**Computed band gap, electronic permittivity and birefringence for a set of crystals of three elements**

The table below lists the band gap, electronic permittivity and birefringence of 11 crystals of three elements, calculated with PBE+D3(BJ) in Quantum ESPRESSO. Prior to these calculations, the geometries were relaxed with PBEsol.

\begin{tabular}{lrrr}
\hline
crystal & band gap (eV) & electronic relative permittivity & birefringence, extraordinary less ordinary index \\
\hline
Be4TeSe3 (P-43m) & 2.0 & 6.471 & 0.000 \\
Be4Te3Se (P-43m) & 1.9 & 7.235 & 0.000 \\
Cs2TeCl6 (Fm-3m) & 2.6 & 3.330 & 0.000 \\
Na2BrCl (P4/mmm) & 4.6 & 2.728 & -0.003 \\
Na3Cl2F (I4/mmm) & 5.0 & 2.339 & -0.020 \\
Li3Cl2F (I4/mmm) & 6.2 & 2.682 & -0.043 \\
LaClO (P4/nmm) & 4.1 & 4.379 & -0.052 \\
KClO3 (R3m) & 5.1 & 2.448 & -0.124 \\
KBrO3 (R3m) & 3.6 & 3.005 & -0.143 \\
LaIO (P4/nmm) & 3.3 & 4.850 & -0.162 \\
KIO3 (R3m) & 2.2 & 4.068 & -0.166 \\
\hline
\end{tabular}

Replacing one element by the next member of its group lowers the birefringence each time: KClO3 -0.124, KBrO3 -0.143, KIO3 -0.166. Within this set, the band gap does not vary in any consistent way with the birefringence. The 5 crystals that contain oxygen have a mean birefringence of -0.129, compared with -0.011 for the remainder.